### Crystals of space group R3m that contain lead: band gap and density

This screening covers 6 crystals of space group R3m that contain lead. For each crystal, the band gap and density were computed at the vdW-DF-cx level using SIESTA.

| crystal | band gap (eV) | density (g/cm³) |
|---|---|---|
| MgPbS2 | 1.26 | 4.28 |
| Ga4SiPb | 0.00 | 6.55 |
| SiSn3Pb | 0.00 | 5.83 |
| TiPbSb2 | 0.00 | 5.78 |
| Al4SiPb | 0.00 | 4.49 |
| In4SiPb | 0.00 | 7.01 |

Of all crystals listed, In4SiPb has the highest density (7.01 g/cm³). MgPbS2 has the lowest density (4.28 g/cm³). In this table, the band gap mostly falls as the density rises. A few crystals may depart from this. For Al4SiPb 4.49 g/cm³, Ga4SiPb 6.55 g/cm³, In4SiPb 7.01 g/cm³, the density increases monotonically. The only change along the series is one element descending its group.